We calculated the density of states near the Fermi level, distance to the site's neighbours and change in volume per atom of 16 gallium-doped crystals with PBEsol, using the unnamed code, and the results are collected in the table.

| crystal | crystal structure | defect | DOS within 0.4 eV of the Fermi level (states/eV per atom) | mean distance to neighbours (Å) | change in volume (%) |
|---|---|---|---|---|---|
| CdO | rock salt | Ga-doped, cell of 32 atoms | 0.04 | 2.073 | -0.9 |
| Sc3InN | Pm-3m | Ga-doped, cell of 35 atoms | 0.45 | 3.084 | -0.8 |
| CaCu2O3 | Pmmn | Ga-doped, cell of 48 atoms | 0.29 | 1.942 | -0.5 |
| TiNbAl12W2 | I4/mmm | Ga-doped, cell of 32 atoms | 0.32 | 2.785 | -0.1 |
| Al5Mo | R-3c | Ga-doped, cell of 48 atoms | 0.26 | 2.789 | 0.0 |
| CoPtSi2 | Pmn2_1 | Ga-doped, cell of 32 atoms | 0.29 | 2.571 | 0.1 |
| Ti3Co3SiGe2 | P-6 | Ga-doped, cell of 27 atoms | 0.73 | 2.478 | 0.1 |
| Ru | hcp | Ga-doped, cell of 36 atoms | 0.82 | 2.695 | 0.2 |
| FeCo | CsCl type | Ga-doped, cell of 32 atoms | 0.68 | 2.457 | 0.3 |
| PdPt3Si4 | Pm | Ga-doped, cell of 32 atoms | 0.25 | 2.645 | 0.3 |
| Al2Pt | antifluorite | Ga-doped, cell of 48 atoms | 0.37 | 2.626 | 0.3 |
| WSiGe | Cm | Ga-doped, cell of 36 atoms | 0.22 | 2.686 | 0.4 |
| AlCo2Si2 | P-3m1 | Ga-doped, cell of 45 atoms | 0.37 | 2.582 | 0.6 |
| ZnAl4Ni | I422 | Ga-doped, cell of 24 atoms | 0.36 | 2.566 | 0.7 |
| AlPt | P2_13 | Ga-doped, cell of 32 atoms | 0.20 | 2.721 | 0.9 |
| CoSi2 | fluorite | Ga-doped, cell of 24 atoms | 0.24 | 2.492 | 3.4 |

No crystal in the table exceeds Ga-doped Ru in density of states near the Fermi level, which reaches 0.82 states/eV per atom there, and none falls below Ga-doped CdO, at 0.04 states/eV per atom. If we set the density of states near the Fermi level against the change in volume per atom, no clear pattern emerges for these crystals.